Using VASP with PBEsol, we obtained the degree of spin polarisation near the Fermi level and density of 6 crystals of two elements, listed below.

| crystal | degree of spin polarisation (%) | density (g/cm³) |
|---|---|---|
| CoIr3 (Pmmm) | 4.7 | 19.963 |
| FeAs (Pnma) | 63.9 | 8.410 |
| VO2 (P4_2/mnm) | 82.9 | 4.762 |
| MnCo (P4/mmm) | 27.5 | 9.364 |
| CoCu2 (fluorite) | 77.8 | 7.757 |
| Ni3Pd (Pmmm) | 78.7 | 10.175 |

- As a general tendency, the degree of spin polarisation near the Fermi level is lower in crystals whose density is higher.
- An exception appears for Ni3Pd and FeAs, where Ni3Pd has the higher density (10.175 g/cm³ against 8.410 g/cm³) but a higher degree of spin polarisation near the Fermi level (78.7 % against 63.9 %).
- The 3 crystals that contain cobalt have a mean density of 12.361 g/cm³, compared with 7.782 g/cm³ for the rest.
- In this set, the density spans 4.762 g/cm³ (VO2) to 19.963 g/cm³ (CoIr3).